Below you'll find mean nearest-neighbour distance and estimated Vickers hardness for 7 crystals of three elements. These are calculated values (PET-MAD-S 1.6+D3(BJ), run in UPET).

| crystal | structure | mean nearest-neighbour distance (Å) | estimated Vickers hardness (GPa) |
|---|---|---|---|
| GaInSb2 | P-4m2 | 2.701 | 3.60 |
| Ga3InSb4 | P-43m | 2.674 | 3.91 |
| GaInAs2 | R3m | 2.490 | 4.74 |
| Ga3In2As5 | C2 | 2.482 | 5.22 |
| Al4As3P | Pmm2 | 2.409 | 6.35 |
| AlGa4P5 | I-4 | 2.350 | 7.48 |
| B2PN | P-4m2 | 1.745 | 31.12 |

If you sort the crystals by estimated Vickers hardness, you get exactly the reverse of the order by mean nearest-neighbour distance, with no exceptions. The mean nearest-neighbour distance ranges from 1.745 Å for B2PN up to 2.701 Å for GaInSb2.